Distance to the site's neighbours, density of states near the Fermi level and change in volume per atom, calculated for point defects in crystals that contain indium

For 6 point defects in crystals that contain indium, distance to the site's neighbours, density of states near the Fermi level and change in volume per atom were calculated with PBE in the unnamed plane-wave code, and the table gives the results.

```
crystal   crystal structure                                                              defect  mean distance to neighbours (Å)  DOS within 0.4 eV of the Fermi level (states/eV per atom)  change in volume (%)
MgIn3                I4/mmm                                          Ga-doped, cell of 36 atoms                            3.237                                                       0.45                  −0.9
GaInSbP                P3m1  Si-doped, +2% biaxial strain in the (0001) plane, cell of 36 atoms                            2.571                                                       0.17                   0.6
GaInTe2              P4/mmm                                                            12.5% Pb                            3.139                                                       0.43                   1.0
LaNbInC              P6_3mc                                                            12.5% Al                            3.435                                                       0.66                  −0.8
Mg6InAg              P4/mmm                                          Au-doped, cell of 32 atoms                            3.099                                                       0.39                  −1.5
Sc6In2CN              Fm-3m                                          Pb-doped, cell of 40 atoms                            3.211                                                       0.38                   0.1
```

Where the density of states near the Fermi level is higher, the distance to the site's neighbours is mostly larger too. GaInTe2 with 12.5% Pb and Pb-doped Sc6In2CN go against this tendency. The density of states near the Fermi level of GaInTe2 with 12.5% Pb is 0.43 states/eV per atom and that of Pb-doped Sc6In2CN is 0.38 states/eV per atom, but the distance to the site's neighbours of GaInTe2 with 12.5% Pb, 3.139 Å, is smaller than that of Pb-doped Sc6In2CN, 3.211 Å. The density of states near the Fermi level is highest for LaNbInC with 12.5% Al and lowest for Si-doped GaInSbP.